## Progress table: maximum atomic spin moment and maximum gap near the Fermi level of nitrogen vacancies in crystals that contain nitrogen

The table below lists the maximum atomic spin moment and maximum gap near the Fermi level I have calculated so far for 6 nitrogen vacancies in crystals that contain nitrogen, using PBEsol in VASP. I did not relax the structures in this step. They come from an earlier relaxation with PBE.

```
crystal,crystal structure,defect,max. spin moment of an atom (μB),max. gap near the Fermi level (eV)
Si3Ge3N8,R3,"N vacancy (next to 3 Si), cell of 27 atoms",0.094,1.6
Si3N4,P6_3/m,"N vacancy (site 1 of 2), cell of 27 atoms",0.101,2.2
Ge2N2O,Cmc2_1,"N vacancy, cell of 29 atoms",0.173,1.3
Si2GeN4,I-42d,"N vacancy, cell of 27 atoms",0.201,1.0
Si5GeN8,Pm,"N vacancy (site 2 of 8), cell of 27 atoms",0.201,1.4
BN,wurtzite,"N vacancy, cell of 47 atoms",0.339,3.6
```

The maximum gap near the Fermi level ranges from 1.0 eV for the N vacancy in Si2GeN4 to 3.6 eV for the N vacancy in BN. The values of maximum atomic spin moment do not follow the maximum gap near the Fermi level in any obvious way.